Computed density, band gap and mean nearest-neighbour distance for crystals of space group Fd-3m that contain silver

The table lists 6 crystals of space group Fd-3m that contain silver with their density, band gap and mean nearest-neighbour distance. All values were calculated with LDA in Quantum ESPRESSO.

| crystal | density (g/cm³) | band gap (eV) | mean nearest-neighbour distance (Å) |
|---|---|---|---|
| CdAg | 10.515 | 0.00 | 2.827 |
| AgRuO3 | 7.062 | 0.00 | 2.012 |
| AgIrO3 | 9.446 | 0.00 | 2.028 |
| AgSbO3 | 6.954 | 0.26 | 2.080 |
| TaAgO3 | 8.206 | 0.76 | 2.086 |
| NaAg3S2 | 6.275 | 0.99 | 2.492 |

The density and the band gap tend to move in opposite directions. A higher density usually comes with a smaller band gap. TaAgO3 and AgRuO3 break the tendency. With 8.206 g/cm³, TaAgO3 has a higher density than AgRuO3, which has 7.062 g/cm³. Yet the band gap of TaAgO3, 0.76 eV, is larger than that of AgRuO3, 0.00 eV.

Measured volumes are usually slightly larger than those from LDA. So the calculated densities are slightly too high.